# Calculated volume per atom, band gap and density of crystals of space group R3m that contain phosphorus

The following table gives calculated values of the volume per atom, band gap and density for 18 crystals of space group R3m that contain phosphorus. All calculations were carried out with PBE in the unnamed code.

| crystal | volume per atom (Å³) | band gap (eV) | density (g/cm³) |
|---|---|---|---|
| In7As6P | 29.1 | 0.0 | 5.23 |
| Ga4P3N | 18.6 | 0.0 | 4.31 |
| In5As2P3 | 27.7 | 0.0 | 4.90 |
| CdRuSbP | 23.5 | 0.0 | 6.47 |
| In3BAs2P2 | 24.1 | 0.0 | 4.88 |
| Ga3InSb2P2 | 26.7 | 0.0 | 4.89 |
| Ga2In2SbP3 | 25.9 | 0.0 | 4.68 |
| Al2PN | 15.3 | 0.0 | 2.68 |
| Al4SbAs2P | 24.4 | 0.6 | 3.50 |
| AlBP2 | 16.2 | 0.6 | 2.56 |
| Ga3InP4 | 22.2 | 0.9 | 4.18 |
| Ga4InP5 | 22.0 | 0.9 | 4.15 |
| Al2Ga2As3P | 22.9 | 1.0 | 4.07 |
| Al2GaIn2P5 | 23.0 | 1.0 | 3.67 |
| AlGaAsP | 22.2 | 1.1 | 3.79 |
| Al2Ga3AsP4 | 21.4 | 1.3 | 3.58 |
| Al3GaAs2P2 | 22.2 | 1.4 | 3.39 |
| Al4GaP5 | 20.9 | 1.6 | 2.64 |

Crystals with a larger volume per atom tended to have a higher density as well. This did not hold for Al4SbAs2P and Ga4P3N. The volume per atom of Al4SbAs2P was larger (24.4 Å³ against 18.6 Å³), while its density was lower (3.50 g/cm³ against 4.31 g/cm³). Density equals mean atomic mass over volume per atom. When the mass was taken in u and the volume in Å³, a factor of 1.6605 converted the result to g/cm³. The 9 crystals that contain aluminium had a mean density of 3.32 g/cm³, the others one of 4.85 g/cm³. As a rule, PBE yields slightly too large volumes and hence slightly too low densities.